### Crystals of space group P4/mmm that contain nitrogen: calculated lattice parameter a and density

I calculated the lattice parameter a and density of 6 crystals of space group P4/mmm that contain nitrogen with PBE+D3(BJ), using CP2K, and collect the results in the table below.

| crystal | a (Å) | density (g/cm³) |
|---|---|---|
| In2AgN | 4.830 | 5.9 |
| Na2AgN | 4.753 | 3.0 |
| AgAu2N | 4.217 | 11.0 |
| Li2AgN | 3.838 | 3.7 |
| Cu2AgN | 3.751 | 6.7 |
| Al2AsN | 3.385 | 4.4 |

In this table I find no clear relation between the lattice parameter a and the density. The lattice parameter a ranges from 3.385 Å for Al2AsN to 4.830 Å for In2AgN.